## Computed maximum zone-centre phonon frequency without LO shift and Debye temperature across crystals of space group Pnma

Here are calculated values for 16 crystals of space group Pnma, covering maximum zone-centre phonon frequency without LO shift and Debye temperature, obtained with PBEsol using VASP.

```
crystal  max. phonon at Γ, no LO shift (cm⁻¹)  elastic Debye temperature (K)
LiClO3                                  964.9                         292.47
TiSi                                    465.6                         667.13
HfWSi                                   420.6                         384.97
CaF2                                    418.8                         439.48
TiPdSi                                  411.0                         502.70
NiSi                                    410.0                         543.33
ZrMoSi                                  406.3                         498.51
PtSi                                    405.3                         339.64
ZrPdSi                                  367.0                         469.76
ScPdSi                                  360.4                         408.99
Mg2Ge                                   290.7                         334.14
Sr2Si                                   230.6                         238.00
Ba2Si                                   216.1                         169.28
PbBr2                                   145.2                         112.45
Sr2Sn                                   139.5                         181.26
Sr2Pb                                   132.1                         150.90
```

As a rough rule in this table, the Debye temperature is higher for crystals whose maximum zone-centre phonon frequency without LO shift is higher, although not every pair follows it. One pair that goes against the trend is LiClO3 and ZrMoSi. The maximum zone-centre phonon frequency without LO shift is 964.9 cm⁻¹ for LiClO3 and 406.3 cm⁻¹ for ZrMoSi, while the Debye temperature is 292.47 K and 498.51 K, so the Debye temperature of LiClO3 is lower despite its higher maximum zone-centre phonon frequency without LO shift. Of all the entries, LiClO3 shows the highest maximum zone-centre phonon frequency without LO shift (964.9 cm⁻¹) and Sr2Pb the lowest (132.1 cm⁻¹).